The work function, density of states near the Fermi level and net spin moment per atom shown for the following 12 films that contain cobalt were obtained by calculation, with rVV10 as the method and VASP as the code. These calculations start from structures that had already been relaxed with PBEsol.

<table>
<tr><th>crystal</th><th>crystal structure</th><th>film</th><th>work function (eV)</th><th>DOS within 0.2 eV of the Fermi level (states/eV per atom)</th><th>net moment per atom (μB)</th></tr>
<tr><td>Ti2CoO3(11-20)</td><td>–</td><td>8 Å, Co at the surface</td><td>4.61</td><td>0.420</td><td>0.224</td></tr>
<tr><td>ThCo2Si2(100)</td><td>I4/mmm</td><td>8.0 Å</td><td>4.22</td><td>0.568</td><td>0.000</td></tr>
<tr><td>Ca3Co6As4P2(101)</td><td>–</td><td>11 Å, P at the surface</td><td>4.74</td><td>0.647</td><td>0.063</td></tr>
<tr><td>CaCo2As2(101)</td><td>–</td><td>11 Å, As at the surface</td><td>4.67</td><td>0.677</td><td>0.059</td></tr>
<tr><td>AlCo2Cu2(110)</td><td>Imm2</td><td>8.3 Å</td><td>4.93</td><td>0.747</td><td>0.538</td></tr>
<tr><td>Ca3Co6Sb2As4(101)</td><td>–</td><td>11 Å, Sb at the surface</td><td>4.55</td><td>0.820</td><td>0.000</td></tr>
<tr><td>Cr6Co(111)</td><td>–</td><td>11 Å, Co at the surface</td><td>4.76</td><td>0.877</td><td>0.192</td></tr>
<tr><td>Co4AgPd(110)</td><td>–</td><td>7 Å, Ag at the surface</td><td>4.89</td><td>0.912</td><td>1.211</td></tr>
<tr><td>Co4CuPd(110)</td><td>–</td><td>7 Å, Cu at the surface</td><td>4.91</td><td>0.939</td><td>1.213</td></tr>
<tr><td>Co2Pd(110)</td><td>–</td><td>7 Å, Pd at the surface</td><td>5.09</td><td>1.087</td><td>1.294</td></tr>
<tr><td>Co4PdIr(110)</td><td>–</td><td>7 Å, Ir at the surface</td><td>5.26</td><td>1.275</td><td>1.362</td></tr>
<tr><td>CoNi2(0001)</td><td>P-3m1</td><td>6.0 Å</td><td>5.07</td><td>1.359</td><td>1.060</td></tr>
</table>

Crystals with a larger net spin moment per atom tend to have a larger work function as well. Compare Ti2CoO3(11-20) with Ca3Co6As4P2(101): the net spin moment per atom is 0.224 μB for Ti2CoO3(11-20) and 0.063 μB for Ca3Co6As4P2(101), so Ti2CoO3(11-20) has the larger net spin moment per atom. Its work function, however, is smaller, 4.61 eV against 4.74 eV. The mean net spin moment per atom is 1.270 μB among the 4 crystals that contain palladium and 0.267 μB among those that do not.